## Volume per atom and density of crystals that contain tin, calculated values

Using PBE in Quantum ESPRESSO, we calculated the volume per atom and density of 14 crystals that contain tin, which the table below summarizes. The mean atomic mass is not a calculated result but follows directly from the chemical formula.

| crystal | structure | volume per atom (Å³) | density (g/cm³) | mean atomic mass (u) |
|---|---|---|---|---|
| SnPbO3 | cubic perovskite | 14.079 | 8.820 | 75 |
| CdSnO3 | R-3 | 13.521 | 6.856 | 56 |
| SrSnN2 | P4/nmm | 17.150 | 5.672 | 59 |
| CsKSnH6O6 | R3 | 12.293 | 3.537 | 26 |
| Cd2SnO4 | Pbam | 13.194 | 7.327 | 58 |
| Ba7CaSn8O24 | Pm-3m | 14.470 | 6.699 | 58 |
| MgSnN2 | R3m | 14.485 | 4.902 | 43 |
| Cs4SnPI3 | P-6m2 | 58.473 | 3.351 | 118 |
| ZnSn2Te3 | P-3m1 | 29.616 | 6.407 | 114 |
| HgSn2Se3 | P-3m1 | 26.288 | 7.106 | 112 |
| SiGe2Sn | Pm | 25.727 | 4.713 | 73 |
| Sr2SnPbO6 | Fm-3m | 14.681 | 6.754 | 60 |
| CdAgIrSn | P2_1 | 19.264 | 11.447 | 133 |
| LaNi2Sn2 | I4/mmm | 21.269 | 7.709 | 99 |

A higher mean atomic mass is, in most cases, accompanied by a larger volume per atom. The trend does not hold for SnPbO3 and SrSnN2. Although the mean atomic mass of SnPbO3 is higher (75 u compared with 59 u), its volume per atom is smaller, at 14.079 Å³ against 17.150 Å³. The largest volume per atom in the set belongs to Cs4SnPI3, at 58.473 Å³, while CsKSnH6O6 has the smallest volume per atom, at 12.293 Å³. The 6 crystals that contain oxygen have a mean volume per atom of 13.706 Å³, compared with 26.534 Å³ for the others.